# Calculated Fermi velocity, maximum zone-centre phonon frequency without LO shift, density of states near the Fermi level and mean nearest-neighbour distance across crystals that contain vanadium

Listed below are 16 crystals that contain vanadium, each with its Fermi velocity, maximum zone-centre phonon frequency without LO shift, density of states near the Fermi level and mean nearest-neighbour distance as calculated with PBE in VASP 6.6.1.

\begin{tabular}{lrrrrr}
\hline
crystal & structure & mean Fermi velocity (×10⁵ m/s) & max. phonon at Γ, no LO shift (cm⁻¹) & DOS within 0.2 eV of the Fermi level (states/eV per atom) & mean nearest-neighbour distance (Å) \\
\hline
VH & rock salt & 2.945 & 996 & 0.811 & 1.973 \\
NbVCO & R3m & 4.314 & 720 & 0.455 & 2.102 \\
V2N & CdI2 type & 3.906 & 603 & 0.579 & 1.999 \\
VNi2Si & Pmm2 & 2.604 & 329 & 0.748 & 2.446 \\
V2Ni & antifluorite & 2.313 & 226 & 1.933 & 2.419 \\
V2B & CdI2 type & 2.921 & 649 & 0.811 & 2.104 \\
V2H & C222 & 3.330 & 1509 & 0.685 & 1.788 \\
VW & Cmmm & 4.862 & 272 & 0.917 & 2.650 \\
VAl2 & P6/mmm & 2.343 & 397 & 0.956 & 2.576 \\
VCo2Si & Heusler & 1.958 & 310 & 0.875 & 2.455 \\
VWC2 & P-6m2 & 4.602 & 739 & 0.526 & 2.053 \\
VWCO & P3m1 & 1.836 & 797 & 0.897 & 1.947 \\
VWC2 & Pmm2 & 2.914 & 632 & 0.750 & 2.157 \\
VWN2 & P-6m2 & 4.300 & 617 & 0.494 & 2.127 \\
VC & rock salt & 4.609 & 542 & 0.571 & 2.079 \\
VNiPt & Imm2 & 3.463 & 241 & 0.838 & 2.607 \\
\hline
\end{tabular}

A larger mean nearest-neighbour distance is, for the most part, accompanied by a lower maximum zone-centre phonon frequency without LO shift. Against this tendency, NbVCO has a larger mean nearest-neighbour distance than V2N (2.102 Å against 1.999 Å) but a higher maximum zone-centre phonon frequency without LO shift (720 cm⁻¹ against 603 cm⁻¹). At the top of the range in maximum zone-centre phonon frequency without LO shift stands V2H with 1509 cm⁻¹, while V2Ni, with 226 cm⁻¹, sits at the bottom.